Each of the 7 crystals that contain selenium in the table has its volume per atom and minimum optical phonon frequency from a calculation with PBEsol, run in VASP.

| crystal | volume per atom (Å³) | min. optical phonon at Γ (cm⁻¹) |
|---|---|---|
| ScAgSe2 (P-3m1) | 20.809 | 63.2 |
| TeSe3 (P4/mmm) | 24.116 | 59.3 |
| Zn2SeS (Pmn2_1) | 20.777 | 48.6 |
| ZnBeCdSe3 (P3m1) | 22.340 | 37.2 |
| Zn3HgSe4 (P3m1) | 23.950 | 23.9 |
| ZnHgTeSe (P2) | 25.122 | 21.5 |
| HgPbTeSe (Pmm2) | 36.782 | 11.4 |

In general, the volume per atom is smaller where the minimum optical phonon frequency is higher, though not in every case. The tendency does not hold for TeSe3 and ZnBeCdSe3. The minimum optical phonon frequency of TeSe3 is higher (59.3 cm⁻¹ against 37.2 cm⁻¹), but its volume per atom is larger (24.116 Å³ against 22.340 Å³). Of all entries, HgPbTeSe shows the largest volume per atom and Zn2SeS the smallest volume per atom. A mean volume per atom of 28.673 Å³ holds for the 3 crystals that contain tellurium, against 21.969 Å³ for the rest.